**Crystals that contain barium: Young's modulus, longitudinal speed of sound, mean nearest-neighbour distance and density**

This page collects calculated values of Young's modulus, longitudinal speed of sound, mean nearest-neighbour distance and density for 18 crystals that contain barium. All calculations were carried out in UPET 0.3.1 with PET-OMAD-S.

| crystal | structure | Young's modulus (GPa) | longitudinal speed of sound (km/s) | mean nearest-neighbour distance (Å) | density (g/cm³) |
|---|---|---|---|---|---|
| BaCaSi4 | P2/m | 86 | 5.4 | 2.62 | 3.5 |
| BaMgAl3 | I-4m2 | 77 | 5.2 | 2.87 | 3.3 |
| BaSr2Al3Ge3H3 | R3 | 87 | 4.7 | 2.13 | 4.4 |
| BaSi2 | P4_132 | 82 | 4.7 | 2.74 | 4.3 |
| BaCd3F8 | Pm-3m | 56 | 4.5 | 2.39 | 6.0 |
| BaZn2P2 | I4/mmm | 85 | 4.4 | 2.63 | 5.3 |
| BaSiGe | R3m | 73 | 4.2 | 2.81 | 4.8 |
| BaAl2Ga2 | Fmmm | 65 | 4.1 | 2.81 | 4.9 |
| BaMgGa3 | I-4m2 | 67 | 3.8 | 2.81 | 5.3 |
| BaPb3F8 | Pm-3m | 54 | 3.8 | 2.57 | 7.1 |
| BaSrBrN | P2/m | 55 | 3.7 | 2.84 | 5.0 |
| BaZrSe3 | Pnma | 66 | 3.7 | 2.76 | 5.8 |
| Ba4ICl7 | Pm | 32 | 3.4 | 3.12 | 4.3 |
| Ba4I5Cl3 | Pm | 26 | 2.8 | 3.23 | 4.9 |
| BaSrBi6 | P4/mmm | 50 | 2.7 | 3.52 | 9.7 |
| Ba4BiSb | P4/mmm | 35 | 2.7 | 3.56 | 5.8 |
| Ba4BiSb | I4mm | 35 | 2.7 | 3.55 | 5.8 |
| BaPb2 | CdI2 type | 36 | 2.4 | 3.23 | 8.4 |

A higher longitudinal speed of sound usually goes with a higher Young's modulus in this table. One departure concerns Ba4I5Cl3 and BaPb2. The longitudinal speed of sound is 2.8 km/s for Ba4I5Cl3 and 2.4 km/s for BaPb2, while the Young's modulus is 26 GPa and 36 GPa respectively, so the Young's modulus of Ba4I5Cl3 is lower despite the higher longitudinal speed of sound. Likewise, BaCd3F8 has a higher longitudinal speed of sound than BaMgGa3 (4.5 km/s and 3.8 km/s, respectively), but a lower Young's modulus (56 GPa and 67 GPa).